This table holds calculated values of Fermi velocity, net spin moment per atom and density of states near the Fermi level for 15 crystals of two elements. The calculations used LDA and were run in CP2K 2026.2.

| crystal | structure | mean Fermi velocity (×10⁵ m/s) | net moment per atom (μB) | DOS within 0.2 eV of the Fermi level (states/eV per atom) |
|---|---|---|---|---|
| CrSb | NiAs type | 4.70 | 1.33 | 0.55 |
| FeTe | P4/nmm | 3.35 | 1.15 | 0.63 |
| Fe2Ni | I4/mmm | 3.81 | 1.80 | 0.74 |
| NiCl | rock salt | 4.63 | 0.00 | 0.83 |
| FeO | zinc blende | 1.74 | 2.00 | 0.84 |
| FeSe | zinc blende | 4.14 | 0.29 | 0.85 |
| FeAs | NiAs type | 3.22 | 0.47 | 0.89 |
| GaNi3 | Cu3Au type | 2.40 | 0.19 | 0.92 |
| MnAl | CsCl type | 2.66 | 0.93 | 1.02 |
| CrN | rock salt | 2.63 | 0.91 | 1.10 |
| NiCu | P3m1 | 2.58 | 0.21 | 1.11 |
| Mn3Ni | I4/mmm | 2.89 | 0.00 | 1.21 |
| VS | rock salt | 3.54 | 0.68 | 1.24 |
| VSe | rock salt | 2.08 | 1.30 | 1.66 |
| FeTe | rock salt | 2.31 | 1.41 | 2.11 |

The Fermi velocity barely separates CrSb (4.70 ×10⁵ m/s) from NiCl (4.63 ×10⁵ m/s), while the net spin moment per atom does: 1.33 μB against 0.00 μB. Sorting the crystals by Fermi velocity gives no recognizable pattern in the net spin moment per atom.